This table contains calculated values of the elastic constant C44, mean nearest-neighbour distance and Debye temperature for 12 crystals that contain oxygen. The calculations were made with PET-MAD-S 1.6 in UPET.

```
crystal    structure  C44 (GPa)  mean nearest-neighbour distance (Å)  elastic Debye temperature (K)
MgSiO3          R-3c         46                               1.6826                          669.5
NbInSi2O8      I-4m2         93                               1.7040                          661.8
W3MoO12       P4/mmm         64                               1.8946                          593.0
WO3        ReO3 type         63                               1.8978                          568.0
WPbO4       I4_1/amd         13                               1.9082                          200.1
LiNbO3           R3c         54                               1.9106                          553.5
TiO2          rutile        122                               1.9469                          799.5
CaTiMoO6        P312         45                               1.9670                          498.8
CoCuSeO          R3m         16                               1.9889                          336.1
V2Pb2O7        Fd-3m         52                               1.9943                          397.8
MgIn2O4       spinel         77                               2.0722                          463.8
Ba2LaTaO6      Fm-3m         32                               2.2425                          357.0
```

Where the Debye temperature is higher, the elastic constant C44 is usually higher too. An exception is MgSiO3: its Debye temperature is higher than that of MgIn2O4 (669.5 K against 463.8 K), yet its elastic constant C44 is lower (46 GPa against 77 GPa). Despite almost equal values of Debye temperature, 669.5 K for MgSiO3 and 661.8 K for NbInSi2O8, the elastic constant C44 is 46 GPa for the one and 93 GPa for the other.